Calculated change in volume per atom and distance to the site's neighbours of point defects in crystals that contain hafnium

For this exercise we computed the change in volume per atom and distance to the site's neighbours of 9 point defects in crystals that contain hafnium with PBEsol, using GPAW, and collected the results in the following table.

| crystal | crystal structure | defect | change in volume (%) | mean distance to neighbours (Å) |
|---|---|---|---|---|
| ZrHf2TiO8 | Pm | Nb-doped, cell of 24 atoms | −0.7 | 2.0781 |
| Hf8C5 | R-3m | 12.5% Ta | −1.8 | 2.1607 |
| Hf2CN | P4/mmm | 25% B | 1.2 | 2.3041 |
| HfC | I4/mmm | 6.25% Sc, +0.5% biaxial strain in the (001) plane | 0.0 | 2.3267 |
| HfB2 | P6/mmm | Sc-doped, cell of 24 atoms | −0.1 | 2.4952 |
| HfTiIr2Si4 | Pm | 25% Zn, +2% biaxial strain in the (001) plane | 0.3 | 2.6212 |
| Zr3HfSi4S4 | I4mm | 25% As | 1.3 | 2.6570 |
| HfPdSi | Pnma | Ag-doped, cell of 24 atoms | 0.7 | 2.8350 |
| HfPtSi | Pnma | 25% Ag | 1.3 | 2.8482 |

- On the whole, the distance to the site's neighbours rises along with the change in volume per atom: where the change in volume per atom is larger, the distance to the site's neighbours is usually larger too.
- You can see an exception in Hf2CN with 25% B and Sc-doped HfB2: Hf2CN with 25% B has the larger change in volume per atom of the two, 1.2 % compared with −0.1 %, and still its distance to the site's neighbours (2.3041 Å) is smaller than that of Sc-doped HfB2 (2.4952 Å).
- For the 4 crystals in the table that contain silicon, the change in volume per atom averages 0.9 %. The other crystals have a mean change in volume per atom of −0.3 %.